### Point defects in crystals that contain germanium: maximum gap near the Fermi level and outward shift of the neighbours

For 6 point defects in crystals that contain germanium, maximum gap near the Fermi level and outward shift of the neighbours were calculated with LDA using the unnamed plane-wave code. The results are tabulated below.

```
crystal     crystal structure                                             defect  max. gap near the Fermi level (eV)  mean outward shift of neighbours (Å)
Si3Ge3N8                 Imm2          N vacancy (site 2 of 4), cell of 27 atoms                               1.397                                 0.005
SiGe3                    C2/m  Si-on-Ge antisite (site 1 of 3), cell of 32 atoms                               0.305                                -0.038
SiGe2SnO8                C2/m                Sn-on-Ge antisite, cell of 36 atoms                               2.342                                 0.115
Tl4GeSnF12              P-3m1         F vacancy (next to 1 Sn), cell of 35 atoms                               1.643                                -0.101
Ba3GeO5                I4/mcm        Ba vacancy (10-fold site), cell of 35 atoms                               3.850                                 0.205
Si5GeN8                   I-4  Ge-on-Si antisite (site 2 of 2), cell of 28 atoms                               3.660                                 0.086
```

The maximum gap near the Fermi level is largest for the Ba vacancy in Ba3GeO5, at 3.850 eV, and smallest for the Si-on-Ge antisite in SiGe3, at 0.305 eV. Crystals with a larger outward shift of the neighbours mostly have a larger maximum gap near the Fermi level. The N vacancy in Si3Ge3N8 departs from this. Its outward shift of the neighbours is larger than that of the F vacancy in Tl4GeSnF12 (0.005 Å against -0.101 Å), yet its maximum gap near the Fermi level is smaller (1.397 eV against 1.643 eV).